**Calculated mean nearest-neighbour distance, density and formation energy for crystals that contain calcium**

Unnamed-code calculations at the r2SCAN+D3(BJ)-ATM level gave the mean nearest-neighbour distance, density and formation energy of the 13 crystals that contain calcium listed here. Mean atomic mass comes from the formula, not from the calculations.

```
crystal            mean nearest-neighbour distance (Å)  mean atomic mass (u)  density (g/cm³)  formation energy (eV/atom)
Ca3Ag3AsP2 (P3)                                  2.759                    65             5.34                       -0.91
BaCaHf2O6 (I-42m)                                2.186                    63             7.67                       -3.64
CaInAsO (P6_3mc)                                 2.286                    61             4.86                       -1.65
SrCaHf2O6 (Cmmm)                                 2.161                    58             7.27                       -3.65
BaCaHfSnO6 (I-4)                                 2.171                    57             7.04                       -3.07
SrCaZn4P4 (C2/m)                                 2.528                    51             4.37                       -0.85
CaMg2ZnCd2S6 (Cm)                                2.438                    48             3.30                       -1.37
CaPdS2O (Cmcm)                                   2.191                    45             4.37                       -1.11
SrCaZr2O6 (Cmmm)                                 2.175                    41             5.00                       -3.58
CaAlAsO (P6_3mc)                                 2.071                    39             3.58                       -2.09
Ca2Ge3O8 (C2/m)                                  1.935                    33             4.71                       -2.41
CaAlNO (Pmc2_1)                                  1.935                    24             3.05                       -2.26
CaSO4 (Cmcm)                                     1.621                    23             3.00                       -2.45
```

Where the density is higher, the mean atomic mass is mostly higher as well. Ca2Ge3O8 runs against this: its density is higher than that of CaMg2ZnCd2S6 (4.71 g/cm³ against 3.30 g/cm³), but its mean atomic mass is lower (33 u against 48 u). CaMg2ZnCd2S6 has heavier atoms than Ca2Ge3O8 but is still less dense. The cause is the larger room each atom of CaMg2ZnCd2S6 takes up, 23.98 Å³ compared with 11.55 Å³. The 3 crystals that contain hafnium have a mean density of 7.33 g/cm³, the others one of 4.16 g/cm³. That a crystal appears here does not mean it can be made. Some exist only on paper, and these calculations do not decide the question.